Table of minimum direct gap and volume per atom: crystals that contain selenium

The minimum direct gap and volume per atom below were calculated for 10 crystals that contain selenium with PW91, using SIESTA.

| crystal | structure | minimum direct gap (eV) | volume per atom (Å³) |
|---|---|---|---|
| Ga2CdSe4 | I-4 | 1.3 | 26.744 |
| MgCd3Se2S2 | Cm | 1.1 | 27.233 |
| Cs2Rb2Se3S3 | Cm | 1.0 | 35.652 |
| ZnGa2Se4 | I-4 | 1.4 | 24.925 |
| Pb6SeS5 | P-6m2 | 1.4 | 33.836 |
| Mg2SeS | R3m | 2.6 | 25.453 |
| CuSbSe2 | Pnma | 0.6 | 24.608 |
| RbAuSe | Cmcm | 2.0 | 33.580 |
| Pb2SeS | R-3m | 0.6 | 28.941 |
| Zn6SeS5 | P3m1 | 1.7 | 20.564 |

In this table, volume per atom and minimum direct gap show no clear relation.